Minimum direct gap and surface energy of films that contain mercury

The minimum direct gap and surface energy below are computed values. We got them with r2SCAN in VASP, for 13 films that contain mercury.

| crystal | crystal structure | film | minimum direct gap (eV) | surface energy (J/m²) |
|---|---|---|---|---|
| CsYHgSe3(110) | Cmcm | 12.2 Å | 2.34 | 0.34 |
| Zn2Cd2HgS5(11-20) | R3m | 4.0 Å | 2.48 | 0.31 |
| Hg5Te2S3(11-20) | R3m | 6.6 Å | 1.29 | 0.15 |
| GaHgSbTe(11-20) | R3m | 8.9 Å | 1.14 | 0.29 |
| Zn4HgTe5(11-20) | R3m | 6.5 Å | 1.81 | 0.28 |
| CdHgSeS(11-20) | P3m1 | 8.5 Å | 1.54 | 0.24 |
| Cd5HgS6(010) | Cm | 12.6 Å | 1.63 | 0.45 |
| Mg2ZnHgO4(010) | Amm2 | 15.9 Å | 0.85 | 0.78 |
| ZnHgSeS(11-20) | R3m | 6.0 Å | 1.72 | 0.26 |
| Cd2HgTe2Se(11-20) | P3m1 | 9.0 Å | 1.33 | 0.21 |
| Mg2Cd2HgTeSe4(100) | C2 | 9.7 Å | 1.71 | 0.61 |
| KHgS(001) | C2/m | 14.2 Å | 1.49 | 0.20 |
| CdHg4Te5(100) | I-4m2 | 4.6 Å | 1.60 | 0.15 |

Sort by the minimum direct gap and look at the surface energy. It jumps around. No clear relation. Here's a pair worth a look. Minimum direct gap: 1.63 eV for Cd5HgS6(010), 1.60 eV for CdHg4Te5(100). Close. Surface energy: 0.45 J/m² and 0.15 J/m². Not close.